## Minimum direct gap and effective hole mass for crystals that contain silver

The data cover 7 crystals that contain silver. Their minimum direct gap and effective hole mass were computed in VASP at the r2SCAN+rVV10 level. A prior relaxation with r2SCAN provided the structures for these calculations.

| crystal | structure | minimum direct gap (eV) | hole mass (mₑ) |
|---|---|---|---|
| InAgS2 | I-42d | 0.8 | 0.342 |
| BaAg2S2 | I4/mmm | 1.4 | 0.953 |
| K2VAgS4 | Fddd | 1.6 | 1.225 |
| VAg3O4 | C2/c | 1.4 | 1.254 |
| K2TaAgS4 | Fddd | 2.8 | 1.382 |
| K2NbAgS4 | Fddd | 2.4 | 1.433 |
| K2AgSbS4 | Fddd | 2.1 | 1.558 |

A larger effective hole mass tends to go with a larger minimum direct gap. The rule does not hold for every pair. Against the trend, the minimum direct gap of K2AgSbS4 is smaller than that of K2TaAgS4, at 2.1 eV against 2.8 eV. This holds although the effective hole mass of K2AgSbS4 is larger, at 1.558 mₑ against 1.382 mₑ. In the series K2VAgS4 1.225 mₑ, K2NbAgS4 1.433 mₑ, K2TaAgS4 1.382 mₑ, only one element changes, moving down its group. The effective hole mass rises at some steps and falls at others. K2AgSbS4 has the largest effective hole mass, with 1.558 mₑ. InAgS2 has the smallest, with 0.342 mₑ. For the 4 crystals that contain potassium, the effective hole mass averages 1.399 mₑ. For all others it averages 0.850 mₑ.